Table of formation energy and band gap for crystals that contain arsenic

The following table covers 9 crystals that contain arsenic. Their formation energy and band gap are not measured values but results of PBE calculations that I carried out with Quantum ESPRESSO. The mean atomic mass is fixed by the formula of each crystal and is therefore not a calculated result. Whether each of these crystals can actually be made is not shown by such calculations. Some are known only on paper.

| crystal | structure | formation energy (eV/atom) | band gap (eV) | mean atomic mass (u) |
|---|---|---|---|---|
| Mg4ZnCdAs4 | P-4m2 | -0.3836 | 0.000 | 57 |
| HfSiGe3SnAs8 | Pm | 0.0851 | 0.000 | 82 |
| MnAs | NiAs type | -0.2411 | 0.000 | 65 |
| GaIn4Sb4As | R3m | -0.1356 | 0.000 | 109 |
| Al2Ga3InAs6 | Cm | -0.3619 | 0.200 | 69 |
| RuAs2 | Pnnm | -0.3686 | 0.461 | 84 |
| Al3In3As5P | P3m1 | -0.3429 | 0.472 | 69 |
| Al3Ga3As4P2 | P-4m2 | -0.4440 | 1.156 | 54 |
| Al3Ga2As2P3 | R3m | -0.4977 | 1.196 | 46 |

- Crystals that contain phosphorus, of which there are 3, average 0.941 eV in band gap, while the others average 0.110 eV.
- The table shows a general trend of lower formation energies in crystals with larger band gaps.
- Compared with Mg4ZnCdAs4, Al3In3As5P has a larger band gap, 0.472 eV against 0.000 eV. Its formation energy, however, is higher: -0.3429 eV/atom for Al3In3As5P and -0.3836 eV/atom for Mg4ZnCdAs4.